### Survey of mean nearest-neighbour distance and surface energy in films with (001) faces

The table lists the mean nearest-neighbour distance and surface energy of 15 films with (001) faces, calculated with PET-OMat-S in UPET 0.3.1.

```json
[
  {"crystal": "AlN(001)", "crystal structure": "rock salt", "film": "6.1 Å", "mean nearest-neighbour distance (Å)": 2.02, "surface energy (J/m²)": 1.3},
  {"crystal": "Sc2AlN3(001)", "crystal structure": "Immm", "film": "18.5 Å", "mean nearest-neighbour distance (Å)": 2.11, "surface energy (J/m²)": 2.5},
  {"crystal": "Zr2TaC3(001)", "crystal structure": "I4/mmm", "film": "13.8 Å", "mean nearest-neighbour distance (Å)": 2.23, "surface energy (J/m²)": 1.4},
  {"crystal": "InN(001)", "crystal structure": "rock salt", "film": "14.0 Å", "mean nearest-neighbour distance (Å)": 2.34, "surface energy (J/m²)": 0.7},
  {"crystal": "MnSi(001)", "crystal structure": "P2_13", "film": "6.7 Å", "mean nearest-neighbour distance (Å)": 2.35, "surface energy (J/m²)": 2.1},
  {"crystal": "Fe(001)", "crystal structure": "fcc", "film": "7.0 Å", "mean nearest-neighbour distance (Å)": 2.44, "surface energy (J/m²)": 2.5},
  {"crystal": "Co(001)", "crystal structure": "fcc", "film": "7.0 Å", "mean nearest-neighbour distance (Å)": 2.45, "surface energy (J/m²)": 2.6},
  {"crystal": "Ni(001)", "crystal structure": "fcc", "film": "13.9 Å", "mean nearest-neighbour distance (Å)": 2.46, "surface energy (J/m²)": 2.4},
  {"crystal": "TiSiGe(001)", "crystal structure": "P2/c", "film": "6.1 Å", "mean nearest-neighbour distance (Å)": 2.51, "surface energy (J/m²)": 1.5},
  {"crystal": "Mn2Ru3(001)", "crystal structure": "Immm", "film": "13.3 Å", "mean nearest-neighbour distance (Å)": 2.56, "surface energy (J/m²)": 2.7},
  {"crystal": "IrW(001)", "crystal structure": "Pmma", "film": "14.4 Å", "mean nearest-neighbour distance (Å)": 2.72, "surface energy (J/m²)": 2.5},
  {"crystal": "TiAl4(001)", "crystal structure": "Immm", "film": "14.0 Å", "mean nearest-neighbour distance (Å)": 2.77, "surface energy (J/m²)": 1.4},
  {"crystal": "Pd(001)", "crystal structure": "fcc", "film": "13.7 Å", "mean nearest-neighbour distance (Å)": 2.78, "surface energy (J/m²)": 1.5},
  {"crystal": "YSb(001)", "crystal structure": "rock salt", "film": "9.2 Å", "mean nearest-neighbour distance (Å)": 3.06, "surface energy (J/m²)": 0.5},
  {"crystal": "Sr(001)", "crystal structure": "bcc", "film": "16.3 Å", "mean nearest-neighbour distance (Å)": 4.10, "surface energy (J/m²)": 0.3}
]
```

The data give no clear trend of mean nearest-neighbour distance with surface energy. The mean nearest-neighbour distance ranges from 2.02 Å for AlN(001) to 4.10 Å for Sr(001).